## Computed outward shift of the neighbours and maximum shift of a host atom for point defects in crystals that contain manganese

Here we look at 15 point defects in crystals that contain manganese. For each one, the outward shift of the neighbours and maximum shift of a host atom were computed with PBE, using VASP 6.6.1, and the results are collected in the table.

```json
[
  {"crystal": "MnNi", "crystal structure": "CsCl type", "defect": "Ni-on-Mn antisite, cell of 32 atoms", "mean outward shift of neighbours (Å)": 0.02, "max. shift of a host atom (Å)": 0.1},
  {"crystal": "MnAlAu2", "crystal structure": "Heusler", "defect": "Mn vacancy, cell of 31 atoms", "mean outward shift of neighbours (Å)": -0.12, "max. shift of a host atom (Å)": 0.1},
  {"crystal": "MgMnS2", "crystal structure": "Cm", "defect": "Mg vacancy, cell of 31 atoms", "mean outward shift of neighbours (Å)": 0.11, "max. shift of a host atom (Å)": 1.1},
  {"crystal": "MnCdO2", "crystal structure": "C2/m", "defect": "Cd vacancy, cell of 31 atoms", "mean outward shift of neighbours (Å)": 0.26, "max. shift of a host atom (Å)": 0.4},
  {"crystal": "MnGa2O4", "crystal structure": "spinel", "defect": "Mn vacancy, cell of 27 atoms", "mean outward shift of neighbours (Å)": 0.12, "max. shift of a host atom (Å)": 0.2},
  {"crystal": "Mn3Ir", "crystal structure": "P6_3/mmc", "defect": "Mn-on-Ir antisite, cell of 24 atoms", "mean outward shift of neighbours (Å)": -0.04, "max. shift of a host atom (Å)": 0.1},
  {"crystal": "MgMnGe", "crystal structure": "P4/nmm", "defect": "Ge-on-Mn antisite, cell of 24 atoms", "mean outward shift of neighbours (Å)": 0.05, "max. shift of a host atom (Å)": 0.2},
  {"crystal": "Mg4MnO5", "crystal structure": "R-3m", "defect": "O vacancy (site 2 of 3), cell of 39 atoms", "mean outward shift of neighbours (Å)": -0.01, "max. shift of a host atom (Å)": 0.1},
  {"crystal": "Mn3Cd2O8", "crystal structure": "P6_3mc", "defect": "Cd vacancy (6-fold site), cell of 25 atoms", "mean outward shift of neighbours (Å)": 0.10, "max. shift of a host atom (Å)": 0.1},
  {"crystal": "MnPd", "crystal structure": "CsCl type", "defect": "Mn-on-Pd antisite, cell of 32 atoms", "mean outward shift of neighbours (Å)": 0.01, "max. shift of a host atom (Å)": 0.0},
  {"crystal": "MnSnO3", "crystal structure": "R-3", "defect": "Sn-on-Mn antisite, cell of 40 atoms", "mean outward shift of neighbours (Å)": 0.11, "max. shift of a host atom (Å)": 0.2},
  {"crystal": "LiMn2Se4", "crystal structure": "spinel", "defect": "Li-on-Mn antisite, cell of 28 atoms", "mean outward shift of neighbours (Å)": 0.13, "max. shift of a host atom (Å)": 0.2},
  {"crystal": "MnF2", "crystal structure": "P4_2/mnm", "defect": "Mn vacancy, cell of 23 atoms", "mean outward shift of neighbours (Å)": 0.26, "max. shift of a host atom (Å)": 0.3},
  {"crystal": "MnZnF4", "crystal structure": "Cmmm", "defect": "Mn vacancy, cell of 23 atoms", "mean outward shift of neighbours (Å)": 0.16, "max. shift of a host atom (Å)": 0.3},
  {"crystal": "Li2MnCl4", "crystal structure": "I4/mmm", "defect": "Cl vacancy (5-fold site), cell of 27 atoms", "mean outward shift of neighbours (Å)": 0.25, "max. shift of a host atom (Å)": 0.3}
]
```

Sort the rows by maximum shift of a host atom and the outward shift of the neighbours mostly climbs along with it, so a larger maximum shift of a host atom usually means a larger outward shift of the neighbours. The trend breaks for the Mn vacancy in MnAlAu2 and the Mn-on-Pd antisite in MnPd: the Mn vacancy in MnAlAu2 has a larger maximum shift of a host atom (0.1 Å, against 0.0 Å for the Mn-on-Pd antisite in MnPd), but the outward shift of the neighbours of the Mn vacancy in MnAlAu2 is smaller, at -0.12 Å against 0.01 Å. Judging by maximum shift of a host atom alone, you might expect the trend to hold for the Mg vacancy in MgMnS2 and the Mn vacancy in MnF2, since the Mg vacancy in MgMnS2 has the larger maximum shift of a host atom (1.1 Å against 0.3 Å). It does not hold here either: the outward shift of the neighbours of the Mg vacancy in MgMnS2, 0.11 Å, is smaller than the 0.26 Å found for the Mn vacancy in MnF2.